**Table of band gap and minimum optical phonon frequency for crystals that contain aluminium**

This section reports the band gap and minimum optical phonon frequency of 6 crystals that contain aluminium. The values were calculated with VASP 6.6.1, using PBE.

```
crystal,band gap (eV),min. optical phonon at Γ (cm⁻¹)
CaAl2Si2 (P-3m1),0.00,118.4
AlIn2SbAs2 (Imm2),0.00,43.6
YScAlN3 (I4mm),0.44,-222.5
AlIn2Sb3 (I-4m2),0.00,38.3
LaAl2BiO6 (P4/mmm),2.89,-118.9
ScAlN2 (P-4m2),2.16,269.9
```

When the minimum optical phonon frequency is compared with the band gap across the table, no systematic trend emerges.

The phonon frequencies are tabulated with imaginary values given as negative numbers. Any negative value therefore means that the structure is not stable in this form. Calculations of this kind do not show whether all of these crystals can be made, and some of them exist only on paper.